Table of Debye temperature, minimum optical phonon frequency, maximum zone-centre phonon frequency without LO shift and Young's modulus for crystals of space group Cmmm

This table contains 11 crystals of space group Cmmm together with their Debye temperature, minimum optical phonon frequency, maximum zone-centre phonon frequency without LO shift and Young's modulus, each calculated with EAM as implemented in LAMMPS.

```
crystal   elastic Debye temperature (K)  min. optical phonon at Γ (cm⁻¹)  max. phonon at Γ, no LO shift (cm⁻¹)  Young's modulus (GPa)
TaW4Mo3                             380                             48.0                                255.66                 337.08
TiMo7                               447                             53.2                                290.91                 279.35
Co2PdPt                             317                             58.7                                269.89                 181.15
Fe2Ni9Pt                            394                             69.1                                312.03                 191.45
Ta5Mo                               278                             69.7                                193.92                 197.52
TiTa                                274                             73.7                                243.03                 131.14
TaW3                                344                             78.1                                222.29                 333.16
Fe2CoPt                             273                             82.2                                268.97                 121.34
Fe2CoPd                             337                             83.0                                270.06                 135.86
Fe2CoNi                             350                             85.9                                297.24                 125.44
Fe2NiPt                             289                             89.6                                269.81                 135.10
```

TaW4Mo3 has the highest Young's modulus of all entries, 337.08 GPa, while Fe2CoPt has the lowest Young's modulus, 121.34 GPa. Crystals with a higher Young's modulus tend to have a lower minimum optical phonon frequency, although not without exception. TaW3 and Co2PdPt do not follow this trend. TaW3 has the higher Young's modulus (333.16 GPa against 181.15 GPa), but its minimum optical phonon frequency is higher (78.1 cm⁻¹ against 58.7 cm⁻¹). A further exception is Fe2NiPt: its Young's modulus of 135.10 GPa is higher than that of Fe2CoPt (121.34 GPa), yet its minimum optical phonon frequency of 89.6 cm⁻¹ is higher than that of Fe2CoPt (82.2 cm⁻¹). A mean Young's modulus of 271.32 GPa is found for the 3 crystals that contain molybdenum, and one of 169.33 GPa for the rest. The Young's modulus is almost equal for TaW4Mo3 and TaW3, at 337.08 GPa and 333.16 GPa. The minimum optical phonon frequency, in contrast, is 48.0 cm⁻¹ for TaW4Mo3 and 78.1 cm⁻¹ for TaW3.